The table lists 8 films with (001) faces with their work function and density of states near the Fermi level. All values were calculated with revPBE in GPAW 26.7.0. Before these calculations, the structures had been relaxed with PBE.

```
crystal       crystal structure    film  work function (eV)  DOS within 0.2 eV of the Fermi level (states/eV per atom)
Ti2NbN3(001)             I4/mmm   6.5 Å                2.90                                                       0.35
Cu2As(001)               P4/nmm  11.9 Å                4.60                                                       0.42
SnP(001)              rock salt  16.8 Å                4.22                                                       0.48
TiGe2(001)                 Fddd   4.4 Å                3.72                                                       0.58
In(001)                     bcc   5.7 Å                3.91                                                       0.60
WGe2(001)                I4/mmm  12.4 Å                4.36                                                       0.72
TiSi2(001)                 Fddd   4.3 Å                3.82                                                       0.76
HfSi(001)                  Pnma   5.2 Å                4.05                                                       0.91
```

At the top of the range in work function is Cu2As(001), with 4.60 eV. At the bottom is Ti2NbN3(001), with 2.90 eV. No clear link between the density of states near the Fermi level and the work function appears in these results. Of the crystals in the table, 3 contain titanium. They average 3.48 eV in work function. The remaining crystals average 4.23 eV.